Calculated static permittivity, bulk modulus and effective hole mass of crystals that contain magnesium

The static permittivity, bulk modulus and effective hole mass given here for 7 crystals that contain magnesium come from r2SCAN calculations in the unnamed plane-wave code.

| crystal | structure | static relative permittivity | bulk modulus (GPa) | hole mass (mₑ) |
|---|---|---|---|---|
| MgZnCdTe3 | P3m1 | 9.5 | 41 | 0.29 |
| MgTe | rock salt | 23.2 | 50 | 0.34 |
| MgGa2Te4 | I-4 | 10.2 | 30 | 0.34 |
| MgGa2Te2Se2 | C2 | 9.6 | 34 | 0.36 |
| MgCd2Se2S | I-4m2 | 8.4 | 54 | 0.39 |
| MgCd3Se2S2 | Cmm2 | 8.7 | 55 | 0.40 |
| Mg2SiSnN4 | I-4 | 8.9 | 158 | 1.10 |

The bulk modulus is highest for Mg2SiSnN4 and lowest for MgGa2Te4, at 158 GPa and 30 GPa. Where the effective hole mass is larger, the bulk modulus is mostly higher as well. MgGa2Te4 and MgZnCdTe3 run against the tendency. MgGa2Te4 has the larger effective hole mass, 0.34 mₑ against 0.29 mₑ, yet the lower bulk modulus, 30 GPa against 41 GPa. The bulk modulus averages 39 GPa among the 4 crystals that contain tellurium and 89 GPa among the others.